### Maximum gap near the Fermi level and defect formation energy of point defects in crystals that contain lead

PBEsol calculations in GPAW supply the maximum gap near the Fermi level and defect formation energy for the 13 point defects in crystals that contain lead of this table.

| crystal | crystal structure | defect | max. gap near the Fermi level (eV) | defect formation energy (eV) |
|---|---|---|---|---|
| Sn2Pb3Se2S3 | R3m | Sn-on-Se antisite (site 1 of 2), cell of 30 atoms | 0.340 | 2.248 |
| SnPb4Te3S2 | R-3m | S-on-Te antisite (site 1 of 2), cell of 30 atoms | 0.244 | -0.242 |
| PbTe | rock salt | O interstitial, cell of 33 atoms | 0.430 | -0.586 |
| ScTaPb2O6 | Amm2 | O vacancy (next to 1 Pb, 1 Sc and 1 Ta), cell of 29 atoms | 1.158 | 5.132 |
| GePbC2 | P-4m2 | C vacancy, cell of 31 atoms | 0.293 | 0.054 |
| CdPb3Te2Se2 | R-3m | Te-on-Se antisite, cell of 32 atoms | 0.378 | 0.418 |
| PbS2 | I4/mcm | Pb vacancy, cell of 23 atoms | 0.277 | 0.619 |
| Pb5SeS4 | R-3m | Pb vacancy (site 1 of 3), cell of 29 atoms | 0.370 | 2.131 |
| Sn3PbO8 | Cmmm | O vacancy (site 1 of 3), cell of 23 atoms | 0.853 | 2.811 |
| Pb3Te2S | I4/mmm | Pb vacancy (next to 4 S and 2 Te), cell of 29 atoms | 0.708 | 1.338 |
| SnPb4TeS4 | Cm | Pb vacancy (site 1 of 4), cell of 29 atoms | 0.387 | 1.544 |
| PbCl2 | Pnma | Cl vacancy (4-fold site), cell of 23 atoms | 2.316 | 3.125 |
| HfTiPb2O6 | Amm2 | Pb vacancy, cell of 29 atoms | 2.643 | 4.386 |

Crystals with a larger maximum gap near the Fermi level tend to have a higher defect formation energy, though not in every case. One exception is the O interstitial in PbTe. It has a larger maximum gap near the Fermi level than the Sn-on-Se antisite in Sn2Pb3Se2S3, 0.430 eV against 0.340 eV, but a lower defect formation energy, -0.586 eV against 2.248 eV. Likewise, the Pb vacancy in Pb3Te2S does not follow the tendency relative to the Pb vacancy in Pb5SeS4. Its maximum gap near the Fermi level is larger (0.708 eV against 0.370 eV), and its defect formation energy is nevertheless lower (1.338 eV against 2.131 eV). The O vacancy in ScTaPb2O6 has the highest defect formation energy in the table (5.132 eV). The lowest belongs to the O interstitial in PbTe (-0.586 eV). Averaged over the 3 crystals that contain oxygen, the defect formation energy is 4.110 eV, against 1.065 eV for the rest.

Defect energies are given for neutral defects, with atoms exchanged with the pure elements.